**Calculated substitution energy and gap between filled and empty levels of yttrium-doped crystals that contain oxygen**

This table collects PBEsol results for the substitution energy and gap between filled and empty levels of 8 yttrium-doped crystals that contain oxygen. I performed the calculations with the unnamed plane-wave code.

| crystal | crystal structure | defect | substitution energy (eV) | gap between filled and empty levels (eV) |
|---|---|---|---|---|
| Sc2O3 | C2/m | Y-doped, cell of 45 atoms | 0.1 | 3.6 |
| CaSc2O4 | Cmcm | Y-doped, cell of 42 atoms | -0.5 | 0.0 |
| ScTaO4 | P2/c | Y-doped, cell of 24 atoms | -0.1 | 4.2 |
| La2O3 | Ia-3 | Y-doped, cell of 40 atoms | -0.3 | 3.3 |
| LaAlO3 | R-3c | Y-doped, cell of 40 atoms | 0.3 | 4.1 |
| MgZn2O3 | Pmm2 | Y-doped, cell of 48 atoms | -0.9 | 0.0 |
| ScNbO4 | P2/c | Y-doped, cell of 24 atoms | -0.2 | 3.6 |
| BaTiO3 | Amm2 | Y-doped, cell of 40 atoms | -0.3 | 0.0 |

A larger gap between filled and empty levels mostly goes along with a higher substitution energy in this set. Compare Y-doped ScTaO4 and Y-doped Sc2O3. The gap between filled and empty levels of Y-doped ScTaO4 is larger (4.2 eV against 3.6 eV), but its substitution energy is lower (-0.1 eV against 0.1 eV), contrary to the tendency. All defects are neutral, and their energies refer to atoms exchanged with the pure elements.